I calculated density, formation energy and volume per atom for 15 crystals that contain nitrogen with PET-MAD-S 1.6, using UPET 0.3.1. The results are collected in the table below. The mean atomic mass is not a result of the calculations. It follows directly from the formula.

```json
[
  {"crystal": "Al3B5P4N4", "structure": "Cm", "density (g/cm³)": 2.74, "formation energy (eV/atom)": -0.4251, "volume per atom (Å³)": 11.9, "mean atomic mass (u)": 19.7},
  {"crystal": "In2B2PN3", "structure": "Cm", "density (g/cm³)": 5.52, "formation energy (eV/atom)": -0.0635, "volume per atom (Å³)": 12.2, "mean atomic mass (u)": 40.5},
  {"crystal": "MgPd3N3F3", "structure": "Pm", "density (g/cm³)": 5.67, "formation energy (eV/atom)": -0.4927, "volume per atom (Å³)": 13.0, "mean atomic mass (u)": 44.3},
  {"crystal": "Sr3Zr3In2N2", "structure": "P-4m2", "density (g/cm³)": 5.81, "formation energy (eV/atom)": -0.6719, "volume per atom (Å³)": 22.7, "mean atomic mass (u)": 79.4},
  {"crystal": "SiGe4SnN8", "structure": "R3m", "density (g/cm³)": 6.42, "formation energy (eV/atom)": -0.1311, "volume per atom (Å³)": 10.2, "mean atomic mass (u)": 39.2},
  {"crystal": "Sc2AlIn3N6", "structure": "Fmmm", "density (g/cm³)": 6.56, "formation energy (eV/atom)": -0.8472, "volume per atom (Å³)": 11.5, "mean atomic mass (u)": 45.4},
  {"crystal": "HfGe2N4", "structure": "P2_1/m", "density (g/cm³)": 6.61, "formation energy (eV/atom)": -0.6619, "volume per atom (Å³)": 13.6, "mean atomic mass (u)": 54.3},
  {"crystal": "VMo3N4", "structure": "P2/m", "density (g/cm³)": 8.44, "formation energy (eV/atom)": -0.6896, "volume per atom (Å³)": 9.7, "mean atomic mass (u)": 49.4},
  {"crystal": "Hf3Ge3N8", "structure": "Imm2", "density (g/cm³)": 8.69, "formation energy (eV/atom)": -0.8572, "volume per atom (Å³)": 11.8, "mean atomic mass (u)": 61.8},
  {"crystal": "Zr2WMo3N6", "structure": "Cm", "density (g/cm³)": 9.41, "formation energy (eV/atom)": -0.8469, "volume per atom (Å³)": 10.9, "mean atomic mass (u)": 61.5},
  {"crystal": "Mo2N", "structure": "I4_1/amd", "density (g/cm³)": 9.54, "formation energy (eV/atom)": -0.3279, "volume per atom (Å³)": 11.9, "mean atomic mass (u)": 68.6},
  {"crystal": "HfTiN2", "structure": "R-3m", "density (g/cm³)": 9.95, "formation energy (eV/atom)": -1.9386, "volume per atom (Å³)": 10.6, "mean atomic mass (u)": 63.6},
  {"crystal": "HfTiN2", "structure": "P-3m1", "density (g/cm³)": 9.97, "formation energy (eV/atom)": -1.9278, "volume per atom (Å³)": 10.6, "mean atomic mass (u)": 63.6},
  {"crystal": "TiTa2CN2", "structure": "Amm2", "density (g/cm³)": 10.92, "formation energy (eV/atom)": -1.1166, "volume per atom (Å³)": 11.4, "mean atomic mass (u)": 75.0},
  {"crystal": "ZrHf2N2", "structure": "P2/m", "density (g/cm³)": 11.21, "formation energy (eV/atom)": -1.5745, "volume per atom (Å³)": 14.1, "mean atomic mass (u)": 95.2}
]
```

In most cases I see a higher density go along with a higher mean atomic mass. An exception is Sr3Zr3In2N2: its mean atomic mass (79.4 u) is higher than that of Zr2WMo3N6 (61.5 u), yet its density (5.81 g/cm³) is lower than that of Zr2WMo3N6 (9.41 g/cm³). Sr3Zr3In2N2 has the heavier atoms but is less dense than Zr2WMo3N6. The reason is the volume: each atom of Sr3Zr3In2N2 takes up 22.7 Å³, against 10.9 Å³ in Zr2WMo3N6, and density is mean atomic mass divided by volume per atom. For the 3 crystals that contain titanium, the density averages 10.28 g/cm³. For all other crystals in the table it averages 7.22 g/cm³.